**Crystals that contain iridium: Fermi velocity and density of states near the Fermi level**

This table holds calculated Fermi velocity and density of states near the Fermi level for 13 crystals that contain iridium. The method is WC, and the program is GPAW. Structures were relaxed beforehand with PBEsol. The mean atomic mass is derived from the formula alone.

| crystal | mean Fermi velocity (×10⁵ m/s) | mean atomic mass (u) | DOS within 0.2 eV of the Fermi level (states/eV per atom) |
|---|---|---|---|
| Co3Ir (P-6m2) | 2.605 | 92.25 | 1.3 |
| AlCoNiIr (Pmmm) | 2.511 | 84.21 | 1.2 |
| Co3Ir (Pmm2) | 2.608 | 92.25 | 1.2 |
| CuIr (WC type) | 3.060 | 127.88 | 1.2 |
| IrSi (CsCl type) | 3.454 | 110.15 | 1.1 |
| AlFeNiIr (Pmmm) | 2.824 | 83.44 | 0.9 |
| Cu3Ir (Pmm2) | 3.928 | 95.71 | 0.7 |
| IrSi (wurtzite) | 5.894 | 110.15 | 0.5 |
| MnAlNiIr (Pmmm) | 4.155 | 83.21 | 0.4 |
| AlNiCuIr (Pmmm) | 3.783 | 85.36 | 0.4 |
| MnIrSb (half-Heusler) | 4.338 | 122.97 | 0.4 |
| TaRhIr2 (P4/mmm) | 6.028 | 167.07 | 0.4 |
| IrSi (zinc blende) | 8.353 | 110.15 | 0.4 |

Fermi velocity ranges from 2.511 ×10⁵ m/s for AlCoNiIr to 8.353 ×10⁵ m/s for IrSi (zinc blende). Crystals with a higher density of states near the Fermi level mostly have a lower Fermi velocity. Compare IrSi (wurtzite) with AlNiCuIr. With 0.5 states/eV per atom, IrSi (wurtzite) has the higher density of states near the Fermi level (against 0.4 states/eV per atom), yet its Fermi velocity of 5.894 ×10⁵ m/s is higher than the 3.783 ×10⁵ m/s of AlNiCuIr. The 3 entries that contain silicon average 5.900 ×10⁵ m/s in Fermi velocity, against 3.584 ×10⁵ m/s for all other entries.